For 8 point defects in crystals that contain silicon, the distance to the site's neighbours and change in volume per atom below were computed with PBE using VASP.

```
crystal    crystal structure                                             defect  mean distance to neighbours (Å)  change in volume (%)
Si2GeSnC2               P3m1                                              25% N                           1.7435                   7.2
Ta3WSi2                   C2                                             25% As                           2.6499                   1.1
Si3Ge3N8                R-3m                          C-doped, cell of 28 atoms                           1.9567                   1.0
FeCo2Si              Heusler                                           12.5% Ge                           2.4722                   0.8
Si5SnC6                   R3                          N-doped, cell of 24 atoms                           1.9990                   0.0
SiGe5                     Cm  25% Ga, +1.5% biaxial strain in the (11-20) plane                           2.4820                  -0.1
BaAlSiH                 P3m1  11.1% P, +0.5% biaxial strain in the (0001) plane                           2.5426                  -0.2
NbSiC2                  P3m1                          N-doped, cell of 36 atoms                           1.9753                  -0.5
```

Here change in volume per atom and distance to the site's neighbours vary without a clear connection. The distance to the site's neighbours ranges from 1.7435 Å for Si2GeSnC2 with 25% N to 2.6499 Å for Ta3WSi2 with 25% As. Averaged over the 3 crystals that contain carbon, the distance to the site's neighbours is 1.9059 Å, against 2.4207 Å for the remainder.